## The Young's modulus, band gap, density and Poisson's ratio of crystals of space group Cm that contain sulfur

This section records the Young's modulus, band gap, density and Poisson's ratio calculated for 16 crystals of space group Cm that contain sulfur. All values came from PBE+D3(BJ) calculations carried out in the unnamed code.

```
crystal      Young's modulus (GPa)  band gap (eV)  density (g/cm³)  Poisson's ratio
TaBiS4                        45.7          0.000              6.4             0.30
In6Te2SeS3                    35.5          0.277              5.2             0.28
In6TeSe2S3                    36.7          0.401              5.1             0.27
In3TeSeS                      33.6          0.384              5.3             0.26
NbSeSBr2                      38.8          1.041              4.9             0.25
Nb2SeS3Br4                    39.4          1.100              4.7             0.25
TaWS4                        105.8          0.000              7.6             0.21
Zr2SeS3                       65.3          0.500              4.4             0.21
Mo3Se2S4                     103.7          0.726              5.9             0.21
Zr2Se3S                       64.4          0.186              5.3             0.21
Zr2HfSe5S                     64.5          0.208              6.1             0.21
HfSeS                         64.6          0.537              6.9             0.21
ZrHf2TeSeS4                   58.2          0.345              6.0             0.21
ZrHf2Se5S                     64.5          0.282              6.8             0.21
Hf3Se5S                       64.5          0.359              7.4             0.20
WMo3S8                       111.0          0.797              5.8             0.20
```

The table showed a tendency for the Poisson's ratio to be lower in crystals where the Young's modulus was higher. This tendency did not hold for TaWS4 and Hf3Se5S. Although TaWS4 had the higher Young's modulus (105.8 GPa against 64.5 GPa), its Poisson's ratio of 0.21 was higher than the 0.20 of Hf3Se5S.

The band gaps obtained here with PBE+D3(BJ) were likely to underestimate the measured ones, as is typical for this method.